# Table of mean nearest-neighbour distance and maximum zone-centre phonon frequency without LO shift for crystals that contain ruthenium

The following 20 crystals that contain ruthenium are shown with mean nearest-neighbour distance and maximum zone-centre phonon frequency without LO shift. The calculations used PET-OMat-S and were run in UPET. Unlike the other values, the mean atomic mass follows directly from the formula.

| crystal | mean nearest-neighbour distance (Å) | mean atomic mass (u) | max. phonon at Γ, no LO shift (cm⁻¹) |
|---|---|---|---|
| TiCrRu2N2 (P4mm) | 1.9966 | 55.00 | 625.5 |
| ScRuBi2O6 (R3) | 2.1287 | 66.00 | 611.6 |
| NbRuN2 (P-6m2) | 2.1952 | 55.50 | 533.0 |
| ZnRuP2 (R3m) | 2.2756 | 57.10 | 397.9 |
| Ni3RuSi2 (P-3m1) | 2.3683 | 55.55 | 380.9 |
| PtIr3Ru2Si3 (Amm2) | 2.3885 | 117.57 | 426.3 |
| Mn3RuSe8 (R-3) | 2.4113 | 74.80 | 351.1 |
| MnCo2RuSi2 (P-3m1) | 2.4199 | 55.01 | 342.0 |
| CoNi2Ru (F-43m) | 2.4883 | 69.35 | 237.7 |
| Al5CoNi3Ru (Amm2) | 2.4952 | 47.10 | 394.9 |
| Al3CoNiRu (P4mm) | 2.5159 | 49.94 | 368.5 |
| Al4CuRu (R-3m) | 2.5218 | 45.42 | 306.2 |
| TiCoCuRu (P4mm) | 2.5434 | 67.85 | 271.3 |
| Al6NiRh2Ru3 (Cmmm) | 2.5684 | 60.80 | 364.3 |
| MnRu3 (P4/mmm) | 2.6202 | 89.54 | 238.2 |
| CuRuMo2 (P4mm) | 2.6412 | 89.13 | 218.0 |
| RuTe2 (Pnnm) | 2.6421 | 118.76 | 227.2 |
| Mn3Ru3Sn2 (P4mm) | 2.6709 | 88.18 | 234.2 |
| Nb3Al3Ru2 (Pmm2) | 2.6783 | 70.23 | 335.7 |
| Pt3Ru3W2 (P-6m2) | 2.7283 | 157.02 | 229.7 |

Most pairs of crystals follow one pattern. The one with the larger mean nearest-neighbour distance has the lower maximum zone-centre phonon frequency without LO shift. Compare Al6NiRh2Ru3 and CoNi2Ru. The mean nearest-neighbour distance is larger for Al6NiRh2Ru3 (2.5684 Å) than for CoNi2Ru (2.4883 Å). The maximum zone-centre phonon frequency without LO shift is higher for Al6NiRh2Ru3 (364.3 cm⁻¹) than for CoNi2Ru (237.7 cm⁻¹). Of these crystals, Pt3Ru3W2 has the largest mean nearest-neighbour distance, at 2.7283 Å. TiCrRu2N2 has the smallest mean nearest-neighbour distance, at 1.9966 Å.